For 11 crystals of four elements, elastic constant C11 and Poisson's ratio were calculated with SevenNet-0 using SevenNet. The results are listed below.

```
crystal      structure  C11 (GPa)  Poisson's ratio
Cs2CaV4O12      P4/mmm       88.6           0.3463
Ti2Mo2SiC3    P6_3/mmc      262.7           0.3871
Fe5CoCuPt       P4/mmm      187.6           0.4290
Mg2ZnCd2Te5        R3m       53.7           0.3582
La2ZrPbO6          R-3      183.0           0.3068
TiAlCoCu          P4mm      185.8           0.3786
In2NiAuPd2        P3m1      153.9           0.4554
Ca3Ag3As2P       P-62m       82.8           0.3302
MnCd2NiS4         P3m1       67.5           0.3820
ZrHfVO6           P3m1      333.6           0.3348
NaAuC2N2           R-3       24.4           0.3386
```

Across these crystals, elastic constant C11 and Poisson's ratio vary without a clear connection. At the top of the elastic constant C11 range is ZrHfVO6 with 333.6 GPa. At the bottom is NaAuC2N2 with 24.4 GPa. La2ZrPbO6 (elastic constant C11 183.0 GPa, Poisson's ratio 0.3068) and TiAlCoCu (elastic constant C11 185.8 GPa, Poisson's ratio 0.3786) match closely in elastic constant C11 but not in Poisson's ratio.